## Formation energy, lattice parameter a and Fermi velocity in crystals with the Heusler structure

None of the numbers in this table were measured. They are the formation energy, lattice parameter a and Fermi velocity of 7 crystals with the Heusler structure, computed with TM in VASP. The mean atomic mass was not computed in the calculations but derived from the formula.

```
crystal  formation energy (eV/atom)  a (Å)  mean atomic mass (u)  mean Fermi velocity (×10⁵ m/s)
MnAlCo2                     -0.4050  5.633                    50                             1.6
MnAlNi2                     -0.4113  5.720                    50                             4.2
MnAlCu2                     -0.1357  5.840                    52                             7.7
NbAlCo2                     -0.4722  5.911                    59                             3.9
NbCo2Ir                     -0.0619  5.970                   101                             2.5
NbCo2Ag                      0.1525  5.977                    80                             3.2
NbCo2Pt                     -0.1516  5.992                   101                             2.4
```

The mean atomic mass and the lattice parameter a are broadly linked, in that crystals with a higher mean atomic mass mostly show a larger lattice parameter a. Compare NbCo2Ir and NbCo2Ag: the mean atomic mass is higher for NbCo2Ir (101 u, against 80 u), while the lattice parameter a is smaller (5.970 Å, against 5.977 Å). The lattice parameter a ranges from 5.633 Å for MnAlCo2 up to 5.992 Å for NbCo2Pt.